For 13 crystals that contain tin, the volume per atom and minimum optical phonon frequency were calculated with rev-vdW-DF2, using VASP 6.6.1. The results are given in the following table.

| crystal | volume per atom (Å³) | min. optical phonon at Γ (cm⁻¹) |
|---|---|---|
| ZnSn3O4 (P4mm) | 17.7 | 30.0 |
| SnSO (P3m1) | 17.9 | 226.9 |
| SnC (P-6m2) | 18.9 | -185.4 |
| SnO (Pmn2_1) | 19.0 | 95.8 |
| SnS2 (CdI2 type) | 23.0 | 195.6 |
| WSnSe4 (P-6m2) | 23.1 | 20.9 |
| SnS (Cmcm) | 24.1 | -72.2 |
| HfSnSe4 (P-3m1) | 25.7 | 23.3 |
| SnSe (Pnma) | 27.4 | 28.4 |
| GeSnPI (Pmn2_1) | 27.7 | 35.8 |
| Sn2AsBr (Pmn2_1) | 29.3 | 30.3 |
| BaSn2 (CdI2 type) | 35.3 | 89.5 |
| SnI4 (P-43m) | 44.7 | 41.0 |

No clear connection between the volume per atom and the minimum optical phonon frequency is apparent in these data. Among these crystals the minimum optical phonon frequency is highest for SnSO (226.9 cm⁻¹) and lowest for SnC (-185.4 cm⁻¹).

ZnSn3O4 and SnSO have nearly the same volume per atom (17.7 Å³ and 17.9 Å³) but clearly different values of minimum optical phonon frequency (30.0 cm⁻¹ and 226.9 cm⁻¹). The mean minimum optical phonon frequency is 117.6 cm⁻¹ among the 3 crystals that contain oxygen and 20.7 cm⁻¹ among the remainder.

In the table below, a negative phonon frequency denotes an imaginary frequency. Such a value indicates that the structure is not stable in this form.